## Densities of crystals of space group P6_3/mmc

The following table gives calculated densities for 13 crystals of space group P6_3/mmc. The calculations used PBE and were carried out with VASP. Unlike the other columns, the mean atomic mass is obtained from the formula alone.

| crystal | mean atomic mass (u) | density (g/cm³) |
|---|---|---|
| LiS | 19.50 | 1.96 |
| Cr2GeC | 47.16 | 6.99 |
| RuMoN2 | 56.26 | 9.31 |
| Mn3Ga | 58.63 | 8.13 |
| Mn2Mo | 68.61 | 9.22 |
| Mn3Sn | 70.88 | 8.49 |
| LaTiGe3 | 80.93 | 6.51 |
| InHgO2 | 86.85 | 8.66 |
| Co3W | 90.16 | 12.96 |
| LaAuO2 | 91.97 | 7.77 |
| Sn | 118.71 | 5.37 |
| SrAgBi | 134.82 | 7.23 |
| MgAu3 | 153.80 | 14.38 |

No systematic connection between the mean atomic mass and the density is apparent in these data. With PBE, calculated volumes are usually a little larger than measured, and the densities correspondingly a little too low.